Calculations with r2SCAN in the unnamed plane-wave code were carried out for 12 crystals of four elements. The table gives the resulting effective electron mass, volume per atom, minimum direct gap and formation energy.

```
crystal,structure,electron mass (mₑ),volume per atom (Å³),minimum direct gap (eV),formation energy (eV/atom)
CsKTl2O2,P-1,0.46,26.59,1.805,-1.0804
La2BeSb2Te,P-6m2,0.58,39.00,1.219,-0.8284
GaAgSiSe4,I-4,0.22,25.53,2.345,-0.5331
BaZrAl2O6,R32,1.87,10.85,3.552,-3.1533
AlAuSeS,I2_12_12_1,0.21,22.43,1.598,-0.6473
Mg3Zn2HgO6,P3m1,0.32,12.61,0.395,-1.9853
Sr2ZrHfO6,Amm2,0.57,14.14,4.421,-3.5805
LaScAl2O6,I-42m,1.31,10.18,3.504,-3.4814
Zn2SiGeAs4,I-4,0.18,22.01,1.084,-0.2571
Zn2CdWO6,Imm2,0.46,15.00,1.790,-1.5931
BaZrAg2Te4,Cmm2,0.60,35.23,1.774,-0.8820
Sr2ZrSnO6,P4/mbm,0.38,13.58,3.723,-3.0400
```

No crystal in the table exceeds the volume per atom of La2BeSb2Te, which is 39.00 Å³, and none falls below that of LaScAl2O6, which is 10.18 Å³. A larger volume per atom mostly goes together with a higher formation energy in this table. The tendency does not hold for BaZrAg2Te4 and Zn2SiGeAs4: with 35.23 Å³ the volume per atom of BaZrAg2Te4 is larger than the 22.01 Å³ of Zn2SiGeAs4, while the formation energy of BaZrAg2Te4, −0.8820 eV/atom, is lower than that of Zn2SiGeAs4, −0.2571 eV/atom. For the 7 crystals that contain oxygen, the volume per atom averages 14.71 Å³. The corresponding figure for the other crystals is 28.84 Å³.